We begin with a table of 7 crystals of space group Imm2 that contain phosphorus, giving the density, formation energy and lattice parameter a of each as calculated with r2SCAN+rVV10 in the unnamed program.

| crystal | density (g/cm³) | formation energy (eV/atom) | a (Å) |
|---|---|---|---|
| In3As2P | 5.34 | -0.36 | 4.256 |
| Ga3SbAsP | 5.14 | -0.33 | 4.053 |
| Al3As2P | 3.30 | -0.65 | 3.960 |
| Al4GaP5 | 2.71 | -0.69 | 3.864 |
| Al3SbAsP | 3.57 | -0.48 | 4.075 |
| Ga3As2P | 4.98 | -0.46 | 3.944 |
| In3SbAsP | 5.41 | -0.27 | 4.362 |

Crystals with a larger lattice parameter a tend, on the whole, to have a higher density as well. Compare Al3As2P with Ga3As2P. The lattice parameter a of Al3As2P is larger (3.960 Å against 3.944 Å), while its density is lower (3.30 g/cm³ against 4.98 g/cm³).